Crystals of three elements, calculated band gaps

For 10 crystals of three elements, band gaps were calculated with PBE0 using VASP. The results are listed below. Crystal structures were relaxed beforehand with PBE. The mean atomic mass is not a calculated result. It follows from the formula.

```
crystal,band gap (eV),mean atomic mass (u)
ScBO3 (R-3c),6.973,21
TiSi2O6 (C2),6.673,22
TiGe2O6 (C222),6.474,32
Mg3Al2S6 (Pnnm),5.292,29
ZrTiO4 (P2_1/m),5.162,34
ErNbO4 (Cmmm),4.591,54
HfTi3O8 (Imm2),4.214,38
Al5GaP6 (Pmm2),3.025,33
BaMg2Bi2 (P-3m1),1.643,121
AlGa3Sb4 (P3m1),1.334,90
```

Band gap is largest for ScBO3 (6.973 eV) and smallest for AlGa3Sb4 (1.334 eV). In most pairs of crystals, the one with the larger band gap has the lower mean atomic mass. An exception: ErNbO4 has a band gap of 4.591 eV against 3.025 eV for Al5GaP6, so the larger value, but a mean atomic mass of 54 u against 33 u, which is higher. Averaged over the 6 crystals that contain oxygen, band gap is 5.681 eV. Over the other crystals it is 2.824 eV.